### Minimum direct gap and electron affinity for a set of films that contain sulfur

For 7 films that contain sulfur, the minimum direct gap and electron affinity were calculated with HSEsol, using VASP 6.6.1, and the results are collected in the following table. All structures used here had been relaxed beforehand, with LDA.

\begin{tabular}{lrrrr}
\hline
crystal & crystal structure & film & minimum direct gap (eV) & electron affinity (eV) \\
\hline
Fe3Te2S4(001) & – & 8 Å, Te at the surface & 1.554 & 3.979 \\
Fe3Se2S4(001) & – & 8 Å, Se at the surface & 2.003 & 3.972 \\
FeS2(001) & – & 8 Å, S at the surface & 2.278 & 3.805 \\
SnS2(110) & I-42d & 5.7 Å & 2.846 & 3.762 \\
CdHgSeS(11-20) & R3m & 4.2 Å & 2.455 & 3.678 \\
MgSnSeS(11-20) & R3m & 3.9 Å & 3.217 & 2.718 \\
SrS(001) & rock salt & 17.7 Å & 3.212 & 2.015 \\
\hline
\end{tabular}

The minimum direct gap and the electron affinity are seen to move in opposite directions in most cases, so that crystals with a larger minimum direct gap tend to show a smaller electron affinity. The trend does not hold for SnS2(110) and CdHgSeS(11-20): although SnS2(110) has the larger minimum direct gap of the two (2.846 eV against 2.455 eV), its electron affinity of 3.762 eV is larger than the 3.678 eV of CdHgSeS(11-20).